Density of states near the Fermi level and Fermi velocity of elemental crystals

Here we look at 11 elemental crystals. For each one, the density of states near the Fermi level and Fermi velocity were computed with LDA (VWN)+SOC, using FLEUR MaX-R8.1, and the results are collected in the table. The geometry of each crystal comes from an earlier relaxation with PBEsol, a separate method.

| crystal | DOS within 0.2 eV of the Fermi level (states/eV per atom) | mean Fermi velocity (×10⁵ m/s) |
|---|---|---|
| Ti (bcc) | 2.17 | 3.1 |
| Ta (bcc) | 1.38 | 5.9 |
| Tc (fcc) | 1.08 | 7.0 |
| Re (fcc) | 0.84 | 7.2 |
| Ru (hcp) | 0.80 | 6.6 |
| Mo (bcc) | 0.63 | 8.0 |
| In (I4/mmm) | 0.47 | 14.5 |
| In (bcc) | 0.47 | 14.6 |
| W (bcc) | 0.45 | 7.9 |
| Cu (fcc) | 0.30 | 11.0 |
| Au (fcc) | 0.30 | 12.8 |

A crystal with a higher Fermi velocity will, more often than not, have a lower density of states near the Fermi level. The trend breaks for In (bcc) and Cu: In (bcc) has a higher Fermi velocity (14.6 ×10⁵ m/s, against 11.0 ×10⁵ m/s for Cu), but the density of states near the Fermi level of In (bcc) is higher, at 0.47 states/eV per atom against 0.30 states/eV per atom.